Crystals of three elements: calculated degree of spin polarisation near the Fermi level and density of states near the Fermi level

Calculations with PBEsol in the unnamed code were carried out for 7 crystals of three elements, and the resulting degree of spin polarisation near the Fermi level and density of states near the Fermi level are collected below. Mean atomic masses are given for reference and were obtained from the formulae, not from the calculations.

| crystal | structure | mean atomic mass (u) | degree of spin polarisation (%) | DOS within 0.2 eV of the Fermi level (states/eV per atom) |
|---|---|---|---|---|
| VNiO3 | R-3 | 31.53 | 99.9 | 0.35 |
| NdSmMg2 | Heusler | 85.80 | 80.9 | 4.09 |
| In2Co3O2 | R-3m | 62.63 | 41.6 | 0.82 |
| MnCoSb4 | P2/m | 100.15 | 35.3 | 0.48 |
| Fe5CoNi4 | P2/m | 57.29 | 30.8 | 0.80 |
| NiCuAg | P3m1 | 76.70 | 18.9 | 0.63 |
| TiMnCo | Imma | 53.91 | 11.3 | 1.25 |

The degree of spin polarisation near the Fermi level and the density of states near the Fermi level do not appear to be related in any clear way here. Of the crystals listed, VNiO3 has the highest degree of spin polarisation near the Fermi level, at 99.9 %, and TiMnCo the lowest, at 11.3 %.